## Point defects in crystals that contain potassium, calculated maximum atomic spin moment and maximum gap near the Fermi level

The table lists the maximum atomic spin moment and maximum gap near the Fermi level of 7 point defects in crystals that contain potassium, calculated with r2SCAN+rVV10 in VASP. Structural relaxation preceded these calculations and was performed with r2SCAN.

```
crystal   crystal structure                                      defect  max. spin moment of an atom (μB)  max. gap near the Fermi level (eV)
K3TaO8                I-42m   K vacancy (4-fold site), cell of 23 atoms                             0.108                                3.78
K2MnS2                 Ibam                                      25% As                             4.213                                1.04
K2MoO4                 C2/m                  Ba-doped, cell of 28 atoms                             0.635                                3.55
CsK3IBr3              Pm-3m                Cs vacancy, cell of 31 atoms                             0.099                                4.64
K3NbO8                I-42m   K vacancy (8-fold site), cell of 23 atoms                             0.109                                3.01
K4CdP2                 R-3m  K vacancy (10-fold site), cell of 27 atoms                             0.072                                1.02
KAlSiO4                P6_3                  Sb-doped, cell of 42 atoms                             0.177                                2.22
```

The maximum gap near the Fermi level ranges from 1.02 eV for the K vacancy in K4CdP2 to 4.64 eV for the Cs vacancy in CsK3IBr3. No clear relation between the maximum atomic spin moment and the maximum gap near the Fermi level is apparent in the table.